## Calculated volume per atom, band gap and density for crystals that contain oxygen

For 14 crystals that contain oxygen we calculated the volume per atom, band gap and density with RPBE, using SIESTA, and the results are collected in the following table.

| crystal | structure | volume per atom (Å³) | band gap (eV) | density (g/cm³) |
|---|---|---|---|---|
| NbPO5 | P4/nmm | 13.10 | 3.13 | 3.7 |
| Ti2O | CdI2 type | 12.65 | 0.00 | 4.9 |
| KTaO3 | cubic perovskite | 13.30 | 2.03 | 6.7 |
| Ba3SrO4 | Pm-3m | 21.63 | 2.48 | 5.4 |
| AlInO3 | cubic perovskite | 10.49 | 0.00 | 6.0 |
| ScTaO4 | P2/c | 12.15 | 3.95 | 6.6 |
| ZrHfO4 | P2_12_12 | 12.87 | 4.20 | 7.2 |
| LaGa2BiO6 | R32 | 12.58 | 2.29 | 7.7 |
| HfO2 | P4_2/nmc | 11.66 | 4.67 | 10.0 |
| BaMoO3 | cubic perovskite | 13.72 | 0.00 | 6.8 |
| Ti3WO8 | Cmmm | 11.14 | 0.00 | 5.7 |
| Mg2ZrTiO6 | Amm2 | 14.42 | 3.19 | 3.3 |
| Ta2O5 | I4/mmm | 19.35 | 1.61 | 5.4 |
| Sr2ZrTiO6 | P4/mmm | 13.70 | 1.76 | 5.0 |

In this table the band gap and the density are not related in any clear way.

As is usual for RPBE, the calculated band gaps are expected to be somewhat smaller than measured ones.